The following table gives calculated values of maximum atomic spin moment and gap between filled and empty levels for 8 point defects in crystals that contain magnesium. All calculations used mBJ and were run in VASP. Before the calculations, each structure was relaxed using PBEsol.

\begin{tabular}{lrrrr}
\hline
crystal & crystal structure & defect & max. spin moment of an atom (μB) & gap between filled and empty levels (eV) \\
\hline
MgGaInO4 & R3m & 25\% N & 0.79 & 0.0 \\
MgCd2S3 & P3m1 & As-doped, cell of 24 atoms & 0.39 & 0.0 \\
MgZnO2 & P-4m2 & Zn vacancy, cell of 31 atoms & 0.40 & 0.0 \\
Mg3ZnS4 & Cmmm & Zn vacancy, cell of 31 atoms & 0.22 & 0.0 \\
Mg3Zn2O5 & C2/m & Zn vacancy, cell of 29 atoms & 0.49 & 0.3 \\
MgSiO3 & C2/m & 25\% Al & 0.64 & 2.1 \\
Mg3CdH5F3 & Amm2 & H vacancy (site 2 of 2), cell of 23 atoms & 0.15 & 3.1 \\
MgCdF4 & Cmmm & 25\% O, +1.5\% biaxial strain in the (010) plane & 0.79 & 5.9 \\
\hline
\end{tabular}

Split the table into the 3 crystals that contain cadmium and the rest. The mean gap between filled and empty levels is 3.0 eV for the first group and 0.5 eV for the second. Knowing the gap between filled and empty levels of a crystal in this table says little about its maximum atomic spin moment.